**Computed density, elastic constant C44 and volume per atom of selected crystals of three elements**

We calculated the density, elastic constant C44 and volume per atom of 11 crystals of three elements with vdW-DF3-opt2, using Quantum ESPRESSO. The results are collected in the table.

| crystal | density (g/cm³) | C44 (GPa) | volume per atom (Å³) |
|---|---|---|---|
| PtIrSi (half-Heusler) | 15.28 | 60.0 | 15.1 |
| TiPtGe (half-Heusler) | 9.98 | 80.9 | 17.5 |
| InNi2Cu (P4/mmm) | 9.48 | 97.1 | 13.0 |
| InNiSb (half-Heusler) | 8.06 | 28.2 | 20.3 |
| GaAgTe2 (P-4m2) | 5.81 | 19.7 | 30.9 |
| La3MgO (Pm-3m) | 5.76 | 32.7 | 26.3 |
| GaInSe3 (P6_3/mmc) | 5.60 | 24.9 | 25.0 |
| GaAgSe2 (P-4m2) | 5.57 | 20.2 | 25.0 |
| Y3MgO (Pm-3m) | 4.61 | 53.2 | 22.1 |
| GaInS3 (P6_3/mmc) | 4.36 | 35.0 | 21.4 |
| ScAlO3 (R3c) | 4.03 | 101.9 | 9.9 |

No crystal in the table exceeds the elastic constant C44 of ScAlO3, which is 101.9 GPa, and none falls below that of GaAgTe2, which is 19.7 GPa. In most cases, the crystals with a larger volume per atom are those with a lower elastic constant C44.

The tendency does not hold for Y3MgO and InNiSb. With 22.1 Å³ against 20.3 Å³, Y3MgO has the larger volume per atom, but with 53.2 GPa against 28.2 GPa, its elastic constant C44 is higher. The mean elastic constant C44 is 24.9 GPa for the 4 crystals that contain gallium and 64.9 GPa for all others.